Calculations with r2SCAN in the unnamed plane-wave code provided the density, mean nearest-neighbour distance and c-axis product of resistivity and mean free path of 13 crystals that contain aluminium, which are presented in the following table.

| crystal | density (g/cm³) | mean nearest-neighbour distance (Å) | c-axis product of resistivity and mean free path (×10⁻¹⁶ Ω m²) |
|---|---|---|---|
| NbAlC2 (R-3m) | 5.698 | 2.18 | 19.56 |
| TiAl2Rh (P4/mmm) | 5.774 | 2.75 | 13.80 |
| AlCu5 (P-62m) | 8.055 | 2.55 | 6.92 |
| AlInSbN (R3m) | 5.337 | 2.16 | 65.34 |
| V2Al (I4/mmm) | 5.088 | 2.56 | 40.39 |
| Ta2Al3Ni (R-3m) | 9.502 | 2.59 | 14.71 |
| Nb3AlRu2 (P4/mmm) | 8.634 | 2.75 | 34.26 |
| TaAlCoCu (P4mm) | 10.451 | 2.51 | 28.06 |
| AlRu (WC type) | 7.692 | 2.55 | 4.85 |
| Zr2AlSb3 (P-4m2) | 6.999 | 2.91 | 130.96 |
| Al3NiPtRu (P4mm) | 9.185 | 2.54 | 32.68 |
| AlCo2Ge2 (P-3m1) | 7.281 | 2.38 | 21.54 |
| AlWCO (P3m1) | 8.522 | 1.91 | 27.65 |

For the crystals listed, density and c-axis product of resistivity and mean free path appear to be unrelated, at least in any clear way.